Volume per atom and lattice parameter c of crystals with the wurtzite structure

Each row of the table is one of 14 crystals with the wurtzite structure, and the columns give the volume per atom and lattice parameter c. These values were obtained by calculation with PBEsol in GPAW 26.7.0.

| crystal | volume per atom (Å³) | c (Å) |
|---|---|---|
| AgH | 10.9 | 5.060 |
| VN | 10.5 | 5.459 |
| BeS | 14.3 | 5.639 |
| NbN | 12.8 | 5.955 |
| BeSe | 17.0 | 5.977 |
| RhGe | 20.2 | 6.327 |
| AuS | 21.6 | 6.786 |
| CuF | 11.2 | 6.792 |
| LiI | 32.2 | 7.292 |
| LuS | 25.0 | 7.617 |
| InSi | 25.9 | 7.688 |
| TaP | 18.7 | 7.796 |
| InS | 26.7 | 8.130 |
| TaAs | 18.1 | 9.301 |

Scanning the volume per atom column, you will find the largest value for LiI, at 32.2 Å³, and the smallest for VN, at 10.5 Å³. Sort the rows by volume per atom and the lattice parameter c mostly climbs along with it, so a larger volume per atom usually means a larger lattice parameter c. The trend breaks for LiI and TaAs: LiI has a larger volume per atom (32.2 Å³, against 18.1 Å³ for TaAs), but the lattice parameter c of LiI is smaller, at 7.292 Å against 9.301 Å.